A table of density of states near the Fermi level and defect formation energy for point defects in crystals that contain silicon

Below are 11 point defects in crystals that contain silicon with their density of states near the Fermi level and defect formation energy, calculated with PBE using GPAW 26.7.0.

```
crystal,crystal structure,defect,DOS within 0.4 eV of the Fermi level (states/eV per atom),defect formation energy (eV)
Si3Ge5Sn2,R3m,"Si-on-Sn antisite (next to 4 Ge), cell of 30 atoms",0.1,-0.2
NbSi2C3,P3m1,"Si-on-Nb antisite, cell of 24 atoms",0.3,-0.3
HfTiSi4,Amm2,"Hf-on-Ti antisite, cell of 30 atoms",0.3,0.1
ZrTaNb2Si8,C222,"Nb vacancy, cell of 35 atoms",0.3,3.7
Ta3Si4Ge2,C2,"Ge-on-Si antisite (next to 2 Ge, 7 Si and 5 Ta), cell of 27 atoms",0.3,0.4
TiTa2Si4Ge2,C2,"Ti-on-Si antisite (next to 5 Si, 2 Ta and 3 Ti), cell of 27 atoms",0.4,1.0
CoNi3Si8,Pmmm,"Co-on-Si antisite (next to 4 Ni), cell of 24 atoms",0.4,0.5
MoSiGe,Pmn2_1,"Ge vacancy (10-fold site), cell of 23 atoms",0.4,3.3
ZrSi,Cmcm,"Zr vacancy, cell of 27 atoms",0.4,3.8
TiSi,Pnma,"B interstitial, cell of 33 atoms",0.4,1.4
Ti6Si2B,P-62m,"Ti vacancy (14-fold site), cell of 26 atoms",0.9,3.7
```

The Zr vacancy in ZrSi has the highest defect formation energy in the table, at 3.8 eV. The Si-on-Nb antisite in NbSi2C3 has the lowest defect formation energy, at −0.3 eV. Crystals with a higher defect formation energy tend to have a higher density of states near the Fermi level as well. The tendency does not hold for the Nb vacancy in ZrTaNb2Si8 and the Co-on-Si antisite in CoNi3Si8. With 3.7 eV, the Nb vacancy in ZrTaNb2Si8 has a higher defect formation energy than the Co-on-Si antisite in CoNi3Si8 (0.5 eV), while its density of states near the Fermi level, 0.3 states/eV per atom, is lower than that of the Co-on-Si antisite in CoNi3Si8 (0.4 states/eV per atom). The defects are neutral. Their energies are for atoms exchanged with the pure elements.